The table lists the effective hole mass, band gap and effective electron mass of 10 crystals that contain aluminium, calculated with WC in PySCF. The geometries came from an earlier relaxation with PBEsol. Unlike the other columns, the mean atomic mass came from the formula rather than from the calculations.

| crystal | structure | mean atomic mass (u) | hole mass (mₑ) | band gap (eV) | electron mass (mₑ) |
|---|---|---|---|---|---|
| AlInB2N4 | P3m1 | 27.4 | 0.847 | 0.9 | 0.49 |
| YAl2GaN4 | P-42m | 33.6 | 1.549 | 1.8 | 0.23 |
| Al4As3P | P-43m | 45.5 | 0.257 | 1.4 | 0.37 |
| Al2AsP | R3m | 40.0 | 0.274 | 1.3 | 0.30 |
| Al4AsP3 | P-43m | 34.5 | 0.311 | 1.2 | 0.30 |
| YAl3N4 | P-43m | 28.2 | 1.423 | 2.3 | 0.26 |
| Al2SbAs | P-4m2 | 62.7 | 0.182 | 0.6 | 0.12 |
| Ga3AlN4 | P-43m | 36.5 | 0.455 | 2.3 | 0.20 |
| Sc3AlN4 | P-43m | 27.2 | 1.911 | 2.4 | 0.49 |
| GaAl3N4 | P-43m | 25.8 | 0.950 | 3.3 | 0.49 |

In general, the effective electron mass was smaller where the mean atomic mass was higher. Al4As3P (mean atomic mass 45.5 u, effective electron mass 0.37 mₑ) and YAl2GaN4 (mean atomic mass 33.6 u, effective electron mass 0.23 mₑ) did not fit: the crystal with the higher mean atomic mass had the larger effective electron mass.